### Crystals of space group P-3m1: linear thermal expansion coefficient at 300 K, elastic constant C11 and Young's modulus

The linear thermal expansion coefficient at 300 K, elastic constant C11 and Young's modulus shown for the following 13 crystals of space group P-3m1 were obtained by calculation, with PET-OMAD-S as the method and UPET as the code.

| crystal | linear thermal expansion at 300 K (×10⁻⁶/K) | C11 (GPa) | Young's modulus (GPa) |
|---|---|---|---|
| KAu3Se2 | 34.71 | 30.6 | 17.61 |
| Pb3TeSe2 | 24.30 | 75.2 | 61.39 |
| SnPb2Se3 | 22.95 | 76.2 | 57.34 |
| CdPb2SeS2 | 23.31 | 83.0 | 60.79 |
| SrIn2H2 | 13.38 | 90.1 | 58.77 |
| Cd3Pd2 | 16.83 | 135.6 | 68.92 |
| CaMg2N2 | 11.28 | 225.5 | 188.46 |
| Sc2InN3 | 8.91 | 385.1 | 288.06 |
| Sc2GaN3 | 9.97 | 403.0 | 267.76 |
| Sc2AlN3 | 7.44 | 435.6 | 363.23 |
| Hf2TaC2N | 5.55 | 472.9 | 423.32 |
| RhRu | 6.82 | 545.8 | 410.91 |
| WMoC2 | 5.17 | 607.1 | 607.63 |

Of all entries, KAu3Se2 shows the lowest Young's modulus, 17.61 GPa, while WMoC2 shows the highest, 607.63 GPa. Crystals with a higher Young's modulus tend to have a higher elastic constant C11 as well. For Pb3TeSe2 and SrIn2H2, the relation is reversed. The Young's modulus of Pb3TeSe2 is higher (61.39 GPa against 58.77 GPa), but its elastic constant C11 is lower (75.2 GPa against 90.1 GPa). The mean Young's modulus is 49.28 GPa among the 4 crystals that contain selenium and 297.45 GPa among those that do not.